## Calculated ionisation energy and band gap of films with (100) faces

In the table I have put together the ionisation energy and band gap of 14 films with (100) faces. I calculated every value myself in SIESTA at the revPBE level. The crystal structures used here had already been relaxed with PBE.

\begin{tabular}{lrrrr}
\hline
crystal & crystal structure & film & ionisation energy (eV) & band gap (eV) \\
\hline
NbAlO4(100) & C2/m & 17.5 Å & 7.42 & 3.14 \\
AlGaO3(100) & C2/m & 20.9 Å & 6.84 & 2.74 \\
TiWO5(100) & Pmn2\_1 & 5.7 Å & 6.82 & 1.84 \\
ZrO2(100) & Pca2\_1 & 8.0 Å & 6.74 & 3.72 \\
SiGeN2O(100) & P2\_1 & 14.5 Å & 6.61 & 2.97 \\
ZnSiO3(100) & C2/m & 5.0 Å & 6.30 & 2.15 \\
TaVO5(100) & Pmn2\_1 & 9.4 Å & 6.19 & 1.55 \\
Zn2CdSeS2(100) & Imm2 & 8.0 Å & 5.71 & 2.21 \\
SrZrTiPbO6(100) & I-4 & 8.6 Å & 5.50 & 2.54 \\
Al4GaAs2P3(100) & Imm2 & 7.9 Å & 5.35 & 1.39 \\
Al2GaAs3(100) & I-4m2 & 6.1 Å & 5.06 & 0.36 \\
HfO2(100) & P4\_2/nmc & 5.4 Å & 4.50 & 2.73 \\
Ga5Sb4As(100) & I-4m2 & 8.7 Å & 4.38 & 0.57 \\
YSc4N5(100) & C2/m & 9.4 Å & 3.26 & 0.65 \\
\hline
\end{tabular}

Of all the crystals in the table, ZrO2(100) has the largest band gap (3.72 eV) and Al2GaAs3(100) the smallest (0.36 eV). Crystals with a larger band gap mostly have a higher ionisation energy as well, though this is a tendency and not a strict rule. I noticed at least one case that does not fit. With 2.73 eV, the band gap of HfO2(100) is larger than the 1.55 eV of TaVO5(100), but the ionisation energy of HfO2(100) is lower, at 4.50 eV against 6.19 eV. The comparison of SrZrTiPbO6(100) with TiWO5(100) breaks the tendency too: SrZrTiPbO6(100) has a larger band gap, 2.54 eV rather than 1.84 eV, but an ionisation energy that is lower, 5.50 eV rather than 6.82 eV. AlGaO3(100) and HfO2(100) have nearly the same band gap (2.74 eV and 2.73 eV), but their ionisation energies are clearly different, at 6.84 eV and 4.50 eV.